This table collects calculated elastic constant C12, elastic constant C11 and formation energy for 16 crystals of three elements, obtained with r2SCAN+rVV10 in VASP 6.6.1.

```
crystal     structure  C12 (GPa)  C11 (GPa)  formation energy (eV/atom)
H4BrN           P-43m         15         44                     -0.6602
InSiTe3         P-31m         26         82                     -0.2931
W3MoTe8         P-6m2         29        135                     -0.1357
WMoTe4          P-6m2         30        133                     -0.1880
MoSeS           P-3m1         54        203                     -0.8946
MgSnSe2        P4/mmm         57        106                     -0.8655
PtTeSe           P3m1         58        173                     -0.4285
MgPbO2           P4mm         94        126                     -1.9425
NbFeSb   half-Heusler         99        347                     -0.2740
TaFeSb   half-Heusler        108        366                     -0.2010
ZrHfO4          I-4m2        110        371                     -3.8583
GeSiC2          P-6m2        166        500                      0.5216
SiPbC2          P-6m2        186        304                      1.5274
WMoO4           P-6m2        190        539                     -2.0915
W3MoO8          P-6m2        191        552                     -2.0865
B2PN            P-6m2        229        460                      0.0674
```

A higher elastic constant C11 mostly goes with a higher elastic constant C12 in this table. Compared with MgSnSe2, W3MoTe8 goes against the tendency. Its elastic constant C11 is higher (135 GPa against 106 GPa), but its elastic constant C12 is lower (29 GPa against 57 GPa). The 4 crystals that contain tellurium have a mean elastic constant C12 of 36 GPa. The others have a mean elastic constant C12 of 125 GPa.